All density of states near the Fermi level and work function values in the following table come from PBE calculations in SIESTA. The table covers 13 films that contain cobalt. For the structures themselves I relied on a prior relaxation with PBEsol.

```
crystal,crystal structure,film,DOS within 0.2 eV of the Fermi level (states/eV per atom),work function (eV)
ScCoSi(010),Pnma,5.9 Å,0.67,3.687
Ti2AlCo2Ir(010),Amm2,7.5 Å,0.81,3.959
CoNiSbI(11-20),P3m1,7.8 Å,0.90,4.120
TiCoSi(010),Pnma,5.5 Å,0.76,4.199
CoNiSiGe(010),P2_1/m,8.1 Å,0.58,4.340
CoRu(110),P4/mmm,3.6 Å,1.83,4.349
CoAg(110),P4/nmm,3.9 Å,0.89,4.413
Ti2CoPtSi2(010),P2_1/m,3.7 Å,0.72,4.413
CoPdO2(11-20),R-3m,4.2 Å,0.88,4.534
VCo2NiSi2(010),P2_1/m,5.3 Å,1.00,4.553
Al6Co2RhRu3(100),P2/m,18.6 Å,0.65,4.570
Co3Pd2PtO6(100),C2/m,14.7 Å,0.40,4.638
Co2PtIr(100),I-4m2,3.7 Å,1.54,4.688
```

Sorting the table by work function does not bring the density of states near the Fermi level values into any recognizable order. No crystal in the table has a density of states near the Fermi level above that of CoRu(110) (1.83 states/eV per atom) or below that of Co3Pd2PtO6(100) (0.40 states/eV per atom). With work function values of 4.340 eV and 4.349 eV, CoNiSiGe(010) and CoRu(110) are hard to tell apart by work function. Their density of states near the Fermi level separates them clearly, 0.58 states/eV per atom against 1.83 states/eV per atom.